We used VASP 6.6.1 with PBEsol to calculate the refractive index and formation energy of 8 crystals of three elements. The table shows the values.

```
crystal,long-wavelength refractive index,formation energy (eV/atom)
Sr4Cl7F (P-43m),1.716,-2.67
Cs3RbO4 (C2),1.781,-1.12
Li4HCl3 (Pm-3m),1.801,-1.45
SrCrO4 (I4_1/amd),1.843,-2.47
SrCaO2 (P4/mmm),1.971,-2.90
YTaO4 (Cmmm),2.217,-3.23
HfCdO3 (R3c),2.236,-2.61
Ba4TeSe3 (Pm-3m),2.391,-1.97
```

The formation energy shows no clear trend with the refractive index. At -1.12 eV/atom, the formation energy of Cs3RbO4 is the highest in the set. The formation energy of YTaO4 is the lowest, at -3.23 eV/atom.